### Computed band gaps for crystals of space group P3m1

Below are 10 crystals of space group P3m1 with their band gaps, calculated with rSCAN using GPAW. Relaxation of the structures was done separately, with PBEsol. Unlike the other columns, the mean atomic mass needs no calculation. The formula gives it.

```
crystal   band gap (eV)  mean atomic mass (u)
CdGeN2            0.000                 53.26
Ge7Sn             0.000                 78.39
Ge3Sn             0.000                 84.15
Ge3C              0.000                 57.48
Zn2CdO3           0.455                 48.53
Zn2CdSe3          1.323                 80.01
Zn2CdTe3          1.402                104.33
Zn2CdS3           1.995                 56.56
MgCdSeS           2.226                 61.94
Mg6SeS5           3.405                 32.09
```

There is no obvious link between the band gap and the mean atomic mass here. The band gap has no steady trend down the group: Zn2CdO3 0.455 eV, Zn2CdS3 1.995 eV, Zn2CdSe3 1.323 eV, Zn2CdTe3 1.402 eV.